# Crystals that contain oxygen, with density, band gap and volume per atom

We calculated the density, band gap and volume per atom of 10 crystals that contain oxygen with PBEsol, using VASP. The table collects the results. Mean atomic mass comes straight from the formula, not from the calculations.

| crystal | density (g/cm³) | band gap (eV) | volume per atom (Å³) | mean atomic mass (u) |
|---|---|---|---|---|
| AuSbO2 (R-3m) | 8.6 | 0.00 | 17.019 | 87.7 |
| InHgSnO4 (Pmc2_1) | 8.6 | 0.00 | 13.710 | 71.2 |
| NaLu2AgO4 (I-4m2) | 8.8 | 0.40 | 12.895 | 68.1 |
| FeCoBi2O6 (P4mm) | 8.9 | 0.00 | 11.672 | 62.9 |
| W2TeO9 (P4/mmm) | 6.5 | 0.00 | 13.709 | 53.3 |
| CdCuO2 (P2_1/m) | 6.7 | 0.00 | 12.801 | 52.0 |
| Zn2SnO3 (P3m1) | 6.0 | 0.00 | 13.719 | 49.6 |
| ZrWGe2O8 (Cmm2) | 7.0 | 0.00 | 10.840 | 45.7 |
| MgCu7O8 (Pm) | 5.5 | 0.00 | 11.170 | 37.3 |
| TiNb2VO8 (C2/m) | 5.2 | 0.00 | 10.912 | 34.4 |

The volume per atom ranges from 10.840 Å³ for ZrWGe2O8 up to 17.019 Å³ for AuSbO2. Crystals with a larger volume per atom mostly have a higher mean atomic mass too. Zn2SnO3 and NaLu2AgO4 go against this. Zn2SnO3 has the larger volume per atom, 13.719 Å³ to 12.895 Å³, while its mean atomic mass of 49.6 u is lower than the 68.1 u of NaLu2AgO4. Same volume per atom within a small margin, 13.710 Å³ for InHgSnO4 and 13.719 Å³ for Zn2SnO3, but a clear gap in mean atomic mass: 71.2 u and 49.6 u.